Computed degree of spin polarisation near the Fermi level, Fermi velocity and net spin moment per atom across crystals that contain molybdenum

The degree of spin polarisation near the Fermi level, Fermi velocity and net spin moment per atom of 7 crystals that contain molybdenum were computed in VASP at the PBE level and are listed here. All calculations use structures previously relaxed with PBEsol. Of the quantities shown, the mean atomic mass is the one set by the formula alone.

```
crystal,structure,degree of spin polarisation (%),mean atomic mass (u),mean Fermi velocity (×10⁵ m/s),net moment per atom (μB)
InFeCuMo,P4mm,9,82.5,3.00,0.53
CoNi2Mo,F-43m,24,68.1,1.87,0.20
CoCuAgMo,F-43m,60,81.6,1.93,0.23
Co2RhMo,P4/mmm,2,79.2,2.96,0.17
ZnFeCuMo,P4mm,36,70.2,3.49,0.60
MgFeCuMo,P4mm,33,59.9,3.22,0.59
Co3Mo,Cu3Au type,9,68.2,2.51,0.18
```

The net spin moment per atom and the Fermi velocity mostly rise together across the table. CoNi2Mo and Co2RhMo run against this tendency: CoNi2Mo has the larger net spin moment per atom (0.20 μB against 0.17 μB), yet its Fermi velocity is lower, 1.87 ×10⁵ m/s against 2.96 ×10⁵ m/s.